Crystals that contain aluminium: minimum optical phonon frequency, volume per atom and maximum zone-centre phonon frequency without LO shift

For 8 crystals that contain aluminium, the table reports the minimum optical phonon frequency, volume per atom and maximum zone-centre phonon frequency without LO shift. These are calculated values: UPET was used with PET-OMat-S throughout. Please keep in mind that the mean atomic mass follows from the formula alone and did not come out of the calculations.

| crystal | min. optical phonon at Γ (cm⁻¹) | mean atomic mass (u) | volume per atom (Å³) | max. phonon at Γ, no LO shift (cm⁻¹) |
|---|---|---|---|---|
| AlSnTe2 (P4/mmm) | 42 | 100.2 | 29.4 | 92 |
| Al2Pt (CdI2 type) | 113 | 83.0 | 15.8 | 386 |
| Al3NiRu3 (Cm) | 116 | 63.3 | 13.3 | 380 |
| TiAl2Ag (Heusler) | 147 | 52.4 | 16.4 | 284 |
| NbAl3Ni2 (P4/mmm) | 124 | 48.5 | 13.6 | 346 |
| AlRuSb2O6 (C2/m) | −323 | 46.8 | 12.2 | 715 |
| Ti4AlInC2 (P-6m2) | 75 | 44.7 | 14.6 | 639 |
| ScAlGa2N4 (Pm) | 130 | 33.4 | 12.2 | 686 |

- Looking at the volume per atom and the maximum zone-centre phonon frequency without LO shift side by side, one tends to fall as the other rises.
- Al2Pt and NbAl3Ni2 go against this tendency. The volume per atom of Al2Pt (15.8 Å³) is larger than that of NbAl3Ni2 (13.6 Å³), yet its maximum zone-centre phonon frequency without LO shift (386 cm⁻¹) is higher than the maximum zone-centre phonon frequency without LO shift of NbAl3Ni2 (346 cm⁻¹).
- Ti4AlInC2 and Al3NiRu3 also go against the tendency. Of the two, Ti4AlInC2 has the larger volume per atom (14.6 Å³ versus 13.3 Å³), and still its maximum zone-centre phonon frequency without LO shift is higher, with 639 cm⁻¹ for Ti4AlInC2 against 380 cm⁻¹ for Al3NiRu3.

A few of the phonon frequencies below carry a negative sign. This means they are imaginary, so the structure in question is not stable as it stands. Some of these crystals exist only on paper, and calculations of this kind do not show which of them can be made.